So far, 12 crystals that contain boron have been calculated with HSE06@PBE in GPAW 26.7.0, and their band gaps are listed in the table. These results rest on structures relaxed earlier with PBEsol. The column of mean atomic masses follows from each formula and needs no calculation.

```
crystal      structure  mean atomic mass (u)  band gap (eV)
BNO2              Pmm2                  14.2           2.51
AlB2N3            Imm2                  15.1           4.38
B5P4N               Cm                  19.2           1.58
BP         zinc blende                  20.9           1.96
AlInB3N5            Cm                  24.4           3.30
B2AsP             P3m1                  31.9           1.68
InBN2              R3m                  38.4           1.92
Ga2BP3           I-4m2                  40.5           1.39
Ga2BP3            Imm2                  40.5           1.50
B2SbP              R3m                  43.6           0.94
In2BP3           I-4m2                  55.6           1.01
Al2BSb2As           Cm                  63.9           0.89
```

Where the band gap is larger, the mean atomic mass is usually lower. For AlInB3N5 and B5P4N, things go the other way: AlInB3N5 leads in band gap with 3.30 eV against 1.58 eV, but its mean atomic mass is higher, at 24.4 u compared with 19.2 u.

Among these crystals, AlB2N3 has the largest band gap (4.38 eV) and Al2BSb2As the smallest (0.89 eV). Taking the 5 crystals that contain nitrogen separately, their mean band gap is 2.74 eV, and that of the others 1.34 eV.